I have now computed bulk modulus, volume per atom and density for 19 crystals of four elements with PET-MAD-S 1.6, running UPET 0.3.1, and the results are collected in the following table. The mean atomic mass in the table is not a calculated result. It follows directly from the formula of each crystal.

```json
[
  {"crystal": "Mg2CdHg2Te5", "structure": "C222", "bulk modulus (GPa)": 37.62, "volume per atom (Å³)": 34.7, "mean atomic mass (u)": 120, "density (g/cm³)": 5.7},
  {"crystal": "CsKPt4Se6", "structure": "R3m", "bulk modulus (GPa)": 24.64, "volume per atom (Å³)": 27.6, "mean atomic mass (u)": 119, "density (g/cm³)": 7.2},
  {"crystal": "Tl3AsSeS2", "structure": "Cm", "bulk modulus (GPa)": 17.73, "volume per atom (Å³)": 28.6, "mean atomic mass (u)": 119, "density (g/cm³)": 6.9},
  {"crystal": "TaNb3Ge2Se2", "structure": "C2", "bulk modulus (GPa)": 158.02, "volume per atom (Å³)": 17.6, "mean atomic mass (u)": 95, "density (g/cm³)": 9.0},
  {"crystal": "CoPtSeO", "structure": "R3m", "bulk modulus (GPa)": 173.10, "volume per atom (Å³)": 13.6, "mean atomic mass (u)": 87, "density (g/cm³)": 10.6},
  {"crystal": "Hf2TaNbC4", "structure": "Imma", "bulk modulus (GPa)": 250.48, "volume per atom (Å³)": 11.7, "mean atomic mass (u)": 85, "density (g/cm³)": 12.0},
  {"crystal": "CsLaCdN2", "structure": "Cmc2_1", "bulk modulus (GPa)": 57.97, "volume per atom (Å³)": 21.3, "mean atomic mass (u)": 82, "density (g/cm³)": 6.4},
  {"crystal": "AlIn4As4P", "structure": "R3m", "bulk modulus (GPa)": 60.31, "volume per atom (Å³)": 26.7, "mean atomic mass (u)": 82, "density (g/cm³)": 5.1},
  {"crystal": "Y4Mg2Ge3Sb", "structure": "Amm2", "bulk modulus (GPa)": 64.97, "volume per atom (Å³)": 23.3, "mean atomic mass (u)": 74, "density (g/cm³)": 5.3},
  {"crystal": "Sr2ZrAs4C", "structure": "C2/m", "bulk modulus (GPa)": 57.38, "volume per atom (Å³)": 21.7, "mean atomic mass (u)": 72, "density (g/cm³)": 5.5},
  {"crystal": "Al2Ga2SbAs3", "structure": "Fmm2", "bulk modulus (GPa)": 62.76, "volume per atom (Å³)": 24.3, "mean atomic mass (u)": 67, "density (g/cm³)": 4.6},
  {"crystal": "TiSi2Ge4Sn", "structure": "P-42m", "bulk modulus (GPa)": 66.50, "volume per atom (Å³)": 24.2, "mean atomic mass (u)": 64, "density (g/cm³)": 4.4},
  {"crystal": "Si6Ge2Sn3C", "structure": "P3", "bulk modulus (GPa)": 78.79, "volume per atom (Å³)": 21.6, "mean atomic mass (u)": 57, "density (g/cm³)": 4.4},
  {"crystal": "Al3Ga3As2P4", "structure": "Cm", "bulk modulus (GPa)": 74.44, "volume per atom (Å³)": 21.2, "mean atomic mass (u)": 47, "density (g/cm³)": 3.7},
  {"crystal": "HfTi2VSi8", "structure": "Cm", "bulk modulus (GPa)": 134.59, "volume per atom (Å³)": 14.3, "mean atomic mass (u)": 46, "density (g/cm³)": 5.3},
  {"crystal": "ScAl2InN4", "structure": "P1", "bulk modulus (GPa)": 163.84, "volume per atom (Å³)": 12.4, "mean atomic mass (u)": 34, "density (g/cm³)": 4.5},
  {"crystal": "YSc2AlN4", "structure": "C2/m", "bulk modulus (GPa)": 182.78, "volume per atom (Å³)": 11.5, "mean atomic mass (u)": 33, "density (g/cm³)": 4.7},
  {"crystal": "Sc2AlGaN4", "structure": "Cm", "bulk modulus (GPa)": 209.82, "volume per atom (Å³)": 10.1, "mean atomic mass (u)": 30, "density (g/cm³)": 5.0},
  {"crystal": "Si6GeSnC8", "structure": "Cm", "bulk modulus (GPa)": 194.44, "volume per atom (Å³)": 11.2, "mean atomic mass (u)": 28, "density (g/cm³)": 4.2}
]
```

- I find the highest bulk modulus for Hf2TaNbC4, at 250.48 GPa, and the lowest bulk modulus for Tl3AsSeS2, at 17.73 GPa.
- On the whole, a lower bulk modulus is mostly found in the crystals whose volume per atom is larger.
- I note an exception in TiSi2Ge4Sn compared with CsLaCdN2: its volume per atom is larger (24.2 Å³ versus 21.3 Å³), while its bulk modulus is higher (66.50 GPa versus 57.97 GPa).
- Another exception comes from Al2Ga2SbAs3 and Sr2ZrAs4C. Although Al2Ga2SbAs3 has the larger volume per atom of the two (24.3 Å³ versus 21.7 Å³), its bulk modulus (62.76 GPa) is higher than that of Sr2ZrAs4C (57.38 GPa).
- The mean bulk modulus differs between the two groups, at 185.48 GPa for the 3 crystals that contain scandium and 94.61 GPa for all others.